Results: mean nearest-neighbour distance and formation energy of crystals that contain germanium

Below are the mean nearest-neighbour distance and formation energy of 12 crystals that contain germanium. Every value was computed with PBEsol+D3(BJ) using SIESTA.

```
crystal             mean nearest-neighbour distance (Å)  formation energy (eV/atom)
Si2GeSnO8 (Pm)                                   1.8359                     -2.1623
SiGeN2O (Cm)                                     1.7214                     -1.2481
SiGeSn2O8 (Pmmm)                                 1.9132                     -1.8342
MgZnGe2As4 (I-4)                                 2.4528                     -0.1003
Zn2Cu4GeSnSe8 (C2)                               2.4026                     -0.1906
MgGeN2 (P3m1)                                    1.8815                     -0.6613
SiGe2PbN4O2 (P1)                                 1.7848                     -0.6480
In2Ge2O7 (C2/m)                                  1.8398                     -1.7267
ZnGeO3 (R-3)                                     1.9075                     -1.8002
ZnGeAs2 (I-42d)                                  2.4272                     -0.0410
Si3GeO8 (Cmmm)                                   1.7844                     -2.5713
MgGeAs2 (I-42d)                                  2.4755                     -0.1799
```

The mean nearest-neighbour distance ranges from 1.7214 Å for SiGeN2O up to 2.4755 Å for MgGeAs2. Broadly speaking, crystals whose mean nearest-neighbour distance is larger mostly have a higher formation energy too. This does not hold for SiGeSn2O8 and SiGe2PbN4O2. The mean nearest-neighbour distance of SiGeSn2O8 is larger (1.9132 Å against 1.7848 Å), but its formation energy of -1.8342 eV/atom is lower than the -0.6480 eV/atom of SiGe2PbN4O2. The mean nearest-neighbour distance of MgGeN2 and of ZnGeO3 is nearly identical, at 1.8815 Å and 1.9075 Å, yet the formation energy is -0.6613 eV/atom for MgGeN2 and -1.8002 eV/atom for ZnGeO3.